This table holds volume per atom and maximum atomic spin moment for 6 crystals that contain antimony. The calculations used PBEsol as implemented in Quantum ESPRESSO 7.5. The mean atomic mass was not computed. It is taken from each formula.

| crystal | structure | volume per atom (Å³) | max. spin moment of an atom (μB) | mean atomic mass (u) |
|---|---|---|---|---|
| MnPtSb | P4_2/mmc | 19.920 | 3.984 | 123.9 |
| Co3Pd3Sb2 | P4mm | 14.058 | 1.162 | 92.4 |
| Co3Cu3Sb2 | P4mm | 13.107 | 1.013 | 76.4 |
| TiCrSb2 | P-3m1 | 20.286 | 2.417 | 85.8 |
| CaMn2Sb2 | P-3m1 | 24.261 | 3.662 | 78.7 |
| Co3Ni3Sb2 | P4mm | 12.254 | 0.592 | 74.5 |

In most cases, the crystal with the larger maximum atomic spin moment also has the larger volume per atom. Not all crystals follow this. MnPtSb has a larger maximum atomic spin moment than TiCrSb2, 3.984 μB against 2.417 μB. Its volume per atom, 19.920 Å³, is still smaller than the 20.286 Å³ of TiCrSb2.

Of the crystals, 3 contain cobalt. Their mean volume per atom is 13.140 Å³, against 21.489 Å³ for the others. The largest volume per atom is found for CaMn2Sb2 (24.261 Å³), the smallest volume per atom for Co3Ni3Sb2 (12.254 Å³).